The table lists defect formation energy and maximum atomic spin moment for 9 point defects in crystals that contain selenium, all calculated with r2SCAN in VASP 6.6.1.

```
crystal,crystal structure,defect,defect formation energy (eV),max. spin moment of an atom (μB)
Cr2CdSe4,spinel,"Cr vacancy, cell of 27 atoms",4.42,3.2
ZnCr2Se4,spinel,"Cr vacancy, cell of 27 atoms",4.25,3.1
Cr4AlCuSe8,F-43m,"Cr vacancy, cell of 27 atoms",3.56,3.1
KFeSe2,C2/c,"Fe vacancy, cell of 31 atoms",3.18,3.4
GaIn5Se6,–,"In vacancy (site 4 of 5), sheet, cell of 35 atoms",2.81,0.1
Na3CaYSe4,P-43m,"Ca-on-Y antisite, cell of 36 atoms",1.89,0.1
Tl3AsSe3,R3m,"As-on-Se antisite, cell of 28 atoms",1.68,0.3
SnSe,rock salt,"Sn-on-Se antisite, cell of 32 atoms",1.10,0.0
MgMnCr4Se8,F-43m,"Mg interstitial, cell of 29 atoms",0.13,4.3
```

The Cr vacancy in Cr2CdSe4 has the highest defect formation energy, at 4.42 eV. The Mg interstitial in MgMnCr4Se8 has the lowest, at 0.13 eV. In this table the maximum atomic spin moment and the defect formation energy show no clear relation.

Neutral defects only, with energies taken relative to the pure elements as the source and sink of atoms.